Films that contain arsenic: minimum direct gap, electron affinity and ionisation energy

This table covers 13 films that contain arsenic. Its columns hold the minimum direct gap, electron affinity and ionisation energy, which we obtain from HSE06@PBE calculations in GPAW 26.7.0. r2SCAN supplies the relaxed structures on which these calculations rest.

```
crystal,crystal structure,film,minimum direct gap (eV),electron affinity (eV),ionisation energy (eV)
Cs4CdAsP(11-20),R3m,15.5 Å,1.020,1.8,2.7
Ga6SbAs5(10-10),P31m,12.1 Å,1.634,3.6,5.2
Ga5As3P2(100),Imm2,7.9 Å,1.754,3.8,5.5
AlInAs2(11-20),R3m,6.3 Å,1.190,4.5,5.5
AlGaAsP(010),Cm,5.9 Å,1.116,4.7,5.8
KAsF6(11-20),R-3,3.7 Å,8.378,2.9,11.2
In2AsP(11-20),R3m,8.5 Å,1.602,3.8,5.4
Si3As3N(0001),P6_3/m,3.8 Å,2.935,3.3,6.2
Tl3AsSe2S(010),Cm,14.4 Å,1.609,3.4,5.0
AlGaBAs3(11-20),P3m1,7.7 Å,1.667,4.0,5.4
Al2GaAs3(11-20),P3m1,8.0 Å,2.136,3.8,5.6
AlAs(110),zinc blende,8.1 Å,2.415,3.9,5.8
RbAsF6(11-20),R-3,3.8 Å,8.337,2.7,11.0
```

The ionisation energy is highest for KAsF6(11-20) and lowest for Cs4CdAsP(11-20): 11.2 eV against 2.7 eV. Crystals with a larger minimum direct gap mostly have a higher ionisation energy as well. AlGaBAs3(11-20) and AlGaAsP(010) break the tendency. The minimum direct gap is larger for AlGaBAs3(11-20) (1.667 eV, against 1.116 eV), while the ionisation energy is lower for AlGaBAs3(11-20) (5.4 eV, against 5.8 eV).